Calculations with r2SCAN in VASP 6.6.1 were carried out for 9 crystals of space group R3m. The table gives the resulting density of states near the Fermi level and mean nearest-neighbour distance. Unlike the other columns, the mean atomic mass is derived from the formula alone and was not calculated.

| crystal | DOS within 0.2 eV of the Fermi level (states/eV per atom) | mean nearest-neighbour distance (Å) | mean atomic mass (u) |
|---|---|---|---|
| Sr2HgPt | 0.540 | 3.02 | 142.7 |
| GePb | 0.206 | 2.67 | 139.9 |
| Al2In2Sb3P | 0.028 | 2.62 | 85.0 |
| In2BiP | 0.103 | 2.66 | 117.4 |
| ZrTi2Nb2N5 | 0.430 | 2.17 | 44.3 |
| TiMoGe | 0.851 | 2.58 | 72.1 |
| Ti4NbC2N3 | 0.377 | 2.14 | 35.0 |
| LaLuBiSb | 0.112 | 3.14 | 161.2 |
| TaNbSiC | 0.631 | 2.32 | 78.5 |

At the two ends of the range in mean nearest-neighbour distance are Ti4NbC2N3, with 2.14 Å, and LaLuBiSb, with 3.14 Å. Crystals with a larger mean nearest-neighbour distance tend to have a higher mean atomic mass as well, although the relation is not strict. The tendency does not hold for TiMoGe and TaNbSiC: with 2.58 Å the mean nearest-neighbour distance of TiMoGe is larger than the 2.32 Å of TaNbSiC, while the mean atomic mass of TiMoGe, 72.1 u, is lower than that of TaNbSiC, 78.5 u.